The density, mean nearest-neighbour distance and net spin moment per atom of crystals of space group C2/m

For 11 crystals of space group C2/m, we calculated the density, mean nearest-neighbour distance and net spin moment per atom with PBEsol, using VASP 6.6.1. The results are collected in the table below. The mean atomic mass in the table is not a calculated quantity. It follows directly from the chemical formula.

```
crystal   density (g/cm³)  mean nearest-neighbour distance (Å)  net moment per atom (μB)  mean atomic mass (u)
FeAgO2                7.3                                2.087                       0.0                  48.9
Mn5O8                 5.2                                1.886                       0.1                  31.0
LiVPO5                2.6                                1.644                       0.1                  21.1
Li2IrO3               5.5                                1.874                       0.2                  42.3
Hf2CrN3              12.0                                2.154                       0.2                  75.2
Nb3VO8                5.6                                2.000                       0.2                  38.1
Ni2Cu2Ru             10.0                                2.491                       0.4                  69.1
CoCuAu2              15.0                                2.656                       0.4                 129.1
MnBiSe2I              6.9                                2.704                       1.0                 109.8
Fe3Ni8Ru              9.4                                2.460                       1.1                  61.5
MnFe3Ni8              8.9                                2.454                       1.3                  57.7
```

On the whole, the net spin moment per atom rises with the mean nearest-neighbour distance. FeAgO2 and Li2IrO3 run against this pattern. FeAgO2 has the larger mean nearest-neighbour distance (2.087 Å vs. 1.874 Å), and still its net spin moment per atom, 0.0 μB, is smaller than the 0.2 μB found for Li2IrO3.